**Band gaps in crystals that contain bromine**

I calculated the band gaps of 8 crystals that contain bromine with rev-vdW-DF2, using Quantum ESPRESSO, and the table lists the results. The column of mean atomic mass needs no calculation, since the formula fixes it.

```
crystal,band gap (eV),mean atomic mass (u)
MgZnBr4 (P2/m),3.121,68.22
CdSnI2Br2 (C2/m),1.642,107.45
KGaBr2Cl2 (C2/m),1.594,56.59
WBr2O2 (Pmma),0.602,75.13
SbTeBr (P-6m2),0.000,109.75
ZrHfBr4Cl2 (C2/m),0.000,82.53
GePBr (Ima2),0.000,61.17
Cd2Si2As3Br3 (Cm),0.000,74.55
```

Knowing the band gap of a crystal in this table tells little about its mean atomic mass.